For this part of the report, 18 crystals that contain arsenic were calculated with PBE+D3(BJ) in CP2K, and their minimum direct gap, volume per atom and formation energy are given in the table. The mean atomic mass followed from the formula and was therefore not one of the calculated results.

| crystal | minimum direct gap (eV) | volume per atom (Å³) | mean atomic mass (u) | formation energy (eV/atom) |
|---|---|---|---|---|
| SbAsTe2Se (R3m) | 0.27 | 27.65 | 106.2 | -0.123 |
| AlIn2As3 (I-4m2) | 0.25 | 26.69 | 80.2 | -0.252 |
| SiAsCl (Ima2) | 1.00 | 26.44 | 46.2 | -0.062 |
| Al5Sb3AsP (R3m) | 0.36 | 26.00 | 60.6 | -0.195 |
| MgGeAs2 (I-42d) | 0.63 | 24.81 | 61.7 | -0.210 |
| Al5SbAs3P (Cm) | 1.22 | 23.47 | 51.2 | -0.379 |
| Ga3InAs2P2 (Amm2) | 0.42 | 23.04 | 67.0 | -0.306 |
| GaAlAs2 (Pm) | 0.91 | 23.04 | 61.6 | -0.366 |
| Ga4As3P (I-42m) | 0.66 | 22.37 | 66.8 | -0.345 |
| Al4As3P (P-4m2) | 1.51 | 22.16 | 45.5 | -0.476 |
| Al3As2P (I-4m2) | 1.89 | 21.99 | 43.6 | -0.492 |
| Al2AsP (Pmn2_1) | 1.45 | 21.51 | 40.0 | -0.526 |
| Al3AsP2 (P3m1) | 2.45 | 21.08 | 36.3 | -0.556 |
| Al4AsP3 (Amm2) | 1.46 | 20.90 | 34.5 | -0.559 |
| Ga2InB2As5 (I-4m2) | 0.20 | 19.95 | 65.0 | 0.066 |
| B4Sb3As (Amm2) | 0.81 | 16.97 | 60.4 | 0.343 |
| As2O3 (Fdd2) | 3.24 | 16.66 | 39.6 | -0.983 |
| LiAsO2 (R-3m) | 1.57 | 10.58 | 28.5 | -1.264 |

Crystals with a higher mean atomic mass tended to have a smaller minimum direct gap. An exception to this was Ga4As3P: its mean atomic mass (66.8 u) was higher than that of Al5Sb3AsP (60.6 u), but its minimum direct gap (0.66 eV) was larger than that of Al5Sb3AsP (0.36 eV). As2O3 came out with the largest minimum direct gap, 3.24 eV, and Ga2InB2As5 with the smallest minimum direct gap, 0.20 eV. Splitting the table into the 3 crystals that contain indium and the rest gave a mean minimum direct gap of 0.29 eV for the first group and 1.30 eV for the second. With a mean atomic mass of 40.0 u, Al2AsP was almost level with As2O3, which had 39.6 u. The minimum direct gap of the two, however, was 1.45 eV and 3.24 eV, a clear difference.